This table collects 16 crystals that contain calcium. Their elastic constant C33 and mean nearest-neighbour distance were calculated with the unnamed code at the PBEsol level. Keep in mind that the mean atomic mass comes from the chemical formula, not from the calculations.

| crystal | C33 (GPa) | mean atomic mass (u) | mean nearest-neighbour distance (Å) |
|---|---|---|---|
| Ca2Ti2O5 (P4/mmm) | 189.8 | 28.43 | 2.0800 |
| SrCaSb (I4/mmm) | 84.7 | 83.15 | 3.3083 |
| CaWS4 (I4_1/a) | 48.8 | 58.69 | 2.3173 |
| Ca2Cr2O5 (P4/mmm) | 170.7 | 29.35 | 2.0360 |
| Ca3ZnO4 (P4/mmm) | 236.7 | 31.20 | 2.2128 |
| SrCaRu2O6 (P4/mmm) | 312.4 | 42.58 | 2.0990 |
| CaPdBN (P4/nmm) | 278.9 | 42.83 | 1.8352 |
| CaCu2S2 (I4/mmm) | 155.9 | 46.26 | 2.4920 |
| CaB3C3 (R3m) | 240.6 | 15.51 | 1.6710 |
| Ca3La3Cd2 (R-3m) | 50.0 | 95.22 | 3.4920 |
| Ba2CaWO6 (I4/m) | 239.0 | 59.46 | 2.1271 |
| CaMg2N2 (P-3m1) | 173.1 | 23.34 | 2.2081 |
| Ba2Ca3As2O2 (I4/mmm) | 70.9 | 64.08 | 2.6789 |
| SrCaTi2O6 (P4/mmm) | 358.1 | 31.94 | 2.0856 |
| CaIn2Te4 (I-4) | 11.8 | 111.45 | 2.8430 |
| Ca6SiGeO2 (P4/mmm) | 137.1 | 37.32 | 2.5240 |

Looking at mean nearest-neighbour distance and elastic constant C33 side by side, most crystals with a larger mean nearest-neighbour distance show a lower elastic constant C33. An example that goes the other way: the mean nearest-neighbour distance of Ba2CaWO6 (2.1271 Å) is larger than that of Ca2Cr2O5 (2.0360 Å), and still Ba2CaWO6 has a higher elastic constant C33, 239.0 GPa compared with 170.7 GPa. A further case is SrCaSb compared with CaWS4. Here SrCaSb has the larger mean nearest-neighbour distance, 3.3083 Å against 2.3173 Å, and still its elastic constant C33 (84.7 GPa) is higher than that of CaWS4 (48.8 GPa). The mean elastic constant C33 is 251.7 GPa for the 3 crystals that contain strontium and 154.1 GPa for all the others. Keep in mind that these results say nothing about whether each crystal can be made. Some are known only from calculations.